Calculated density, volume per atom and formation energy of crystals of space group R3m

For 6 crystals of space group R3m, the density, volume per atom and formation energy were obtained from MACE-MPA-0 calculations in MACE and are collected in the following table.

| crystal | density (g/cm³) | volume per atom (Å³) | formation energy (eV/atom) |
|---|---|---|---|
| Li4ZnAg2Ge | 5.060 | 15.650 | -0.27 |
| MgAu2Sn2Pb | 9.339 | 25.570 | -0.26 |
| AgAuSeS | 6.913 | 24.974 | 0.11 |
| SiSn3 | 5.132 | 31.079 | 0.11 |
| Si3Sn | 3.515 | 23.968 | 0.12 |
| Si2C3 | 3.126 | 9.796 | 0.22 |

On the whole, crystals with a higher density are found to have a larger volume per atom. A deviation is observed for Li4ZnAg2Ge compared with Si3Sn. Its density is higher (5.060 g/cm³ against 3.515 g/cm³), but its volume per atom (15.650 Å³) is smaller than that of Si3Sn (23.968 Å³).

Here the density is calculated by dividing the mean atomic mass in u by the volume per atom in Å³ and multiplying the result by 1.6605, which gives the value in g/cm³. A similar density does not imply a similar volume per atom, as shown by Li4ZnAg2Ge (5.060 g/cm³, 15.650 Å³) and SiSn3 (5.132 g/cm³, 31.079 Å³).